Calculated values of the density and volume per atom are reported for 9 crystals of three elements. The unnamed code was used throughout, with PBE as the method. No calculation is involved in the mean atomic mass, which is fixed by the formula of each compound.

<table>
<tr><th>crystal</th><th>density (g/cm³)</th><th>volume per atom (Å³)</th><th>mean atomic mass (u)</th></tr>
<tr><td>K2In2Ag3 (P6/mmm)</td><td>5.8</td><td>26.05</td><td>90</td></tr>
<tr><td>Al3BiO (Pm-3m)</td><td>5.6</td><td>18.30</td><td>61</td></tr>
<tr><td>BaCd3Se4 (P-4m2)</td><td>4.9</td><td>33.75</td><td>99</td></tr>
<tr><td>ZnSnN2 (P6/mmm)</td><td>4.5</td><td>19.35</td><td>53</td></tr>
<tr><td>Mg2CdTe3 (P3m1)</td><td>4.3</td><td>35.06</td><td>91</td></tr>
<tr><td>Y3Si2F (P4mm)</td><td>4.2</td><td>22.42</td><td>57</td></tr>
<tr><td>LuSi2Ge3 (P6/mmm)</td><td>3.7</td><td>33.78</td><td>75</td></tr>
<tr><td>GeB4P (F-43m)</td><td>3.1</td><td>13.09</td><td>24</td></tr>
<tr><td>BaMg3H3 (P4mm)</td><td>2.6</td><td>19.28</td><td>30</td></tr>
</table>

The smallest volume per atom is obtained for GeB4P, with 13.09 Å³, and the largest for Mg2CdTe3, with 35.06 Å³. A larger volume per atom is generally accompanied by a higher mean atomic mass, although the trend is not strict. Contrary to this tendency, ZnSnN2 has a larger volume per atom than Al3BiO (19.35 Å³ against 18.30 Å³), while its mean atomic mass is lower (53 u against 61 u).